**Computed density of states near the Fermi level, mean nearest-neighbour distance and density of crystals that contain carbon**

Calculations with revPBE in SIESTA 5.4.2 gave the density of states near the Fermi level, mean nearest-neighbour distance and density of 15 crystals that contain carbon, which are listed in the table. Unlike the other columns, the mean atomic mass came directly from the formula of each crystal.

```
crystal,structure,mean atomic mass (u),DOS within 0.2 eV of the Fermi level (states/eV per atom),mean nearest-neighbour distance (Å),density (g/cm³)
TaWC2,P4/mmm,97.2,0.41,2.2168,14.74
HfC,P6_3/mmc,95.3,0.09,2.2356,10.46
TiWCN,R3m,64.4,0.34,2.1464,10.35
ZrTaC2,P4/mmm,74.0,0.29,2.2881,10.14
ZrTaC2,R-3m,74.0,0.29,2.2776,10.13
TaVC2,P-3m1,64.0,0.58,2.1915,9.83
TiTaC2,P4/mmm,63.2,0.30,2.2111,9.66
TaNb2C3,R32,67.1,0.84,2.2772,9.50
TaSiC2,P6_3mc,58.3,0.36,1.9805,7.67
SrYCo4C4,F222,46.0,0.72,2.0892,6.43
TiNbC2,P4/mmm,41.2,0.33,2.2113,6.27
NbSiC2,P6_3mc,36.3,0.45,1.9804,4.76
Nb2Si3C5,R3m,33.0,0.40,1.9633,4.47
Ti3AlC,Pm-3m,36.5,0.62,2.2756,4.08
Si2C,P-3m1,22.7,0.15,2.0240,2.40
```

Of all entries, TaWC2 had the highest density, at 14.74 g/cm³, and Si2C the lowest, at 2.40 g/cm³. Where the density was higher, the mean atomic mass was mostly higher too. TiWCN and ZrTaC2 (R-3m) did not fit this. The density of TiWCN was higher (10.35 g/cm³ against 10.13 g/cm³), but its mean atomic mass, 64.4 u, was lower than the 74.0 u of ZrTaC2 (R-3m). The 4 crystals that contain silicon had a mean density of 4.83 g/cm³, the others one of 9.24 g/cm³. Volumes from revPBE are usually slightly larger than measured ones, which makes the densities slightly too low.